Here we consider 10 crystals with the half-Heusler structure and report their lattice parameter a, Poisson's ratio and Debye temperature, which were calculated at the MACE-MPA-0 level with MACE 0.3.16. The mean atomic mass simply reflects the formula of each crystal and is not a calculated result.

```
crystal,mean atomic mass (u),a (Å),Poisson's ratio,elastic Debye temperature (K)
PdMoSi,77,5.817,0.3825,322
TiOsTe,122,6.146,0.3729,278
LaPtBi,181,6.946,0.3245,188
ScNiP,45,5.649,0.2898,497
LiInGe,65,6.369,0.2846,249
ScNiAs,60,5.820,0.2837,439
LiInSi,50,6.254,0.2766,314
YNiBi,119,6.503,0.2754,286
ScNiBi,104,6.262,0.2745,298
ScNiSb,75,6.110,0.2653,395
```

- In terms of Debye temperature, the table spans from LaPtBi, at 188 K, up to ScNiP, at 497 K.
- On the whole, the lattice parameter a is smaller where the Debye temperature is higher, although the trend is not strict.
- An example of an exception is provided by ScNiBi and TiOsTe. The Debye temperature is higher for ScNiBi (298 K) than for TiOsTe (278 K), but the lattice parameter a is larger for ScNiBi, at 6.262 Å against 6.146 Å.
- For the 4 entries that contain scandium, the mean Debye temperature comes to 407 K. The other entries average 273 K.